# Crystals of space group P-3m1 that contain chlorine: calculated volume per atom, density and band gap

We report the volume per atom, density and band gap of 6 crystals of space group P-3m1 that contain chlorine, calculated at the PBEsol level with SIESTA.

```
crystal     volume per atom (Å³)  density (g/cm³)  band gap (eV)
Sc3C2Cl                    14.64             3.67           0.38
Cs3As2Cl9                  28.09             3.66           2.27
Rb2CuSbCl6                 26.19             3.61           1.61
Cs3BrCl2                   42.72             3.56           4.67
Rb2LiRhCl6                 24.70             3.32           1.55
Ca2NCl                     18.72             2.87           2.18
```

The largest band gap in the table belongs to Cs3BrCl2 (4.67 eV), and the smallest to Sc3C2Cl (0.38 eV). On the whole, the data show a positive tendency, with a larger band gap mostly found alongside a larger volume per atom. Comparing Rb2CuSbCl6 with Ca2NCl illustrates a departure from the trend. With a volume per atom of 26.19 Å³ against 18.72 Å³, Rb2CuSbCl6 might be expected to follow the pattern, yet its band gap of 1.61 eV is smaller than the 2.18 eV found for Ca2NCl.